Listed below are 10 crystals of space group C2/m together with their mean nearest-neighbour distance, formation energy and density of states near the Fermi level. These values were obtained from calculations with PBEsol performed in VASP.

```
crystal    mean nearest-neighbour distance (Å)  formation energy (eV/atom)  DOS within 0.2 eV of the Fermi level (states/eV per atom)
AlCu                                    2.4452                      -0.232                                                      0.205
MoP2                                    2.3809                      -0.608                                                      0.223
Zn2Cu5                                  2.5265                      -0.051                                                      0.267
Ta2Nb3C5                                2.2063                      -0.659                                                      0.326
MgAl4                                   2.8521                       0.015                                                      0.388
Al6Ga                                   2.8337                       0.003                                                      0.394
Ni3Sn4                                  2.5704                      -0.299                                                      0.407
In2Ni3Sb2                               2.5419                      -0.206                                                      0.420
Ti3Al4                                  2.7046                      -0.268                                                      0.739
Ag3Mo5                                  2.5799                       0.503                                                      0.838
```

- In most cases, a higher formation energy was accompanied by a larger mean nearest-neighbour distance.
- A comparison of Zn2Cu5 and Ti3Al4 gave a contrary result: Zn2Cu5 had a higher formation energy (-0.051 eV/atom, against -0.268 eV/atom for Ti3Al4), but its mean nearest-neighbour distance was smaller (2.5265 Å, against 2.7046 Å).
- Of the crystals in the table, MgAl4 had the largest mean nearest-neighbour distance, at 2.8521 Å, and Ta2Nb3C5 the smallest, at 2.2063 Å.